## Volume per atom, formation energy, bulk modulus and Debye temperature in crystals that contain beryllium

This table holds volume per atom, formation energy, bulk modulus and Debye temperature of 17 crystals that contain beryllium. Each value is a PBE result from the unnamed code.

```json
[
  {"crystal": "MgBe3O4", "structure": "I-42m", "volume per atom (Å³)": 8.13, "formation energy (eV/atom)": -2.6067, "bulk modulus (GPa)": 178, "elastic Debye temperature (K)": 956},
  {"crystal": "ZnBe3O4", "structure": "I-42m", "volume per atom (Å³)": 8.14, "formation energy (eV/atom)": -2.3240, "bulk modulus (GPa)": 185, "elastic Debye temperature (K)": 850},
  {"crystal": "CaBe3O4", "structure": "I-42m", "volume per atom (Å³)": 8.93, "formation energy (eV/atom)": -2.5013, "bulk modulus (GPa)": 146, "elastic Debye temperature (K)": 693},
  {"crystal": "BeAl2O4", "structure": "P2_1/m", "volume per atom (Å³)": 10.58, "formation energy (eV/atom)": -2.8810, "bulk modulus (GPa)": 156, "elastic Debye temperature (K)": 729},
  {"crystal": "Be3PbO4", "structure": "P-62c", "volume per atom (Å³)": 10.61, "formation energy (eV/atom)": -2.2314, "bulk modulus (GPa)": 138, "elastic Debye temperature (K)": 509},
  {"crystal": "TiBeCo2", "structure": "Heusler", "volume per atom (Å³)": 10.90, "formation energy (eV/atom)": -0.4298, "bulk modulus (GPa)": 192, "elastic Debye temperature (K)": 594},
  {"crystal": "BaBe3O4", "structure": "P-62c", "volume per atom (Å³)": 11.01, "formation energy (eV/atom)": -2.7100, "bulk modulus (GPa)": 133, "elastic Debye temperature (K)": 625},
  {"crystal": "BeAlGaO4", "structure": "P2_1/m", "volume per atom (Å³)": 11.10, "formation energy (eV/atom)": -2.4609, "bulk modulus (GPa)": 150, "elastic Debye temperature (K)": 595},
  {"crystal": "Be2AlGa3O8", "structure": "Pm", "volume per atom (Å³)": 11.37, "formation energy (eV/atom)": -2.2557, "bulk modulus (GPa)": 146, "elastic Debye temperature (K)": 544},
  {"crystal": "Ti8Mn4Be3Os", "structure": "Pm-3m", "volume per atom (Å³)": 13.36, "formation energy (eV/atom)": -0.2679, "bulk modulus (GPa)": 165, "elastic Debye temperature (K)": 420},
  {"crystal": "Ca2Be4AsP3", "structure": "Cm", "volume per atom (Å³)": 16.45, "formation energy (eV/atom)": -0.7159, "bulk modulus (GPa)": 79, "elastic Debye temperature (K)": 573},
  {"crystal": "CaBe2AsP", "structure": "C2/m", "volume per atom (Å³)": 16.87, "formation energy (eV/atom)": -0.6818, "bulk modulus (GPa)": 76, "elastic Debye temperature (K)": 521},
  {"crystal": "Ca2Be4As3P", "structure": "Cm", "volume per atom (Å³)": 17.33, "formation energy (eV/atom)": -0.6479, "bulk modulus (GPa)": 73, "elastic Debye temperature (K)": 477},
  {"crystal": "ZnBe3Se4", "structure": "P-43m", "volume per atom (Å³)": 18.82, "formation energy (eV/atom)": -0.7482, "bulk modulus (GPa)": 70, "elastic Debye temperature (K)": 388},
  {"crystal": "Be3Cd3Se5S", "structure": "P3m1", "volume per atom (Å³)": 22.59, "formation energy (eV/atom)": -0.6119, "bulk modulus (GPa)": 55, "elastic Debye temperature (K)": 256},
  {"crystal": "BeCdSn2P4", "structure": "I-4", "volume per atom (Å³)": 22.97, "formation energy (eV/atom)": -0.1589, "bulk modulus (GPa)": 65, "elastic Debye temperature (K)": 342},
  {"crystal": "ZnBe2Cd3Se5S", "structure": "P3m1", "volume per atom (Å³)": 23.72, "formation energy (eV/atom)": -0.5981, "bulk modulus (GPa)": 53, "elastic Debye temperature (K)": 238}
]
```

TiBeCo2 has the highest bulk modulus in the table, 192 GPa. ZnBe2Cd3Se5S has the lowest, 53 GPa. Sorting by volume per atom brings out an inverse trend. A larger volume per atom generally means a lower bulk modulus.

Against the trend, Ti8Mn4Be3Os has a larger volume per atom than Be3PbO4, 13.36 Å³ against 10.61 Å³, and a bulk modulus that is higher, 165 GPa against 138 GPa. Also against the tendency: TiBeCo2 has a larger volume per atom than CaBe3O4 (10.90 Å³ and 8.93 Å³), while its bulk modulus is higher (192 GPa and 146 GPa). With volume per atom values of 10.90 Å³ and 11.01 Å³, TiBeCo2 and BaBe3O4 are almost alike. In bulk modulus they are not: 192 GPa against 133 GPa.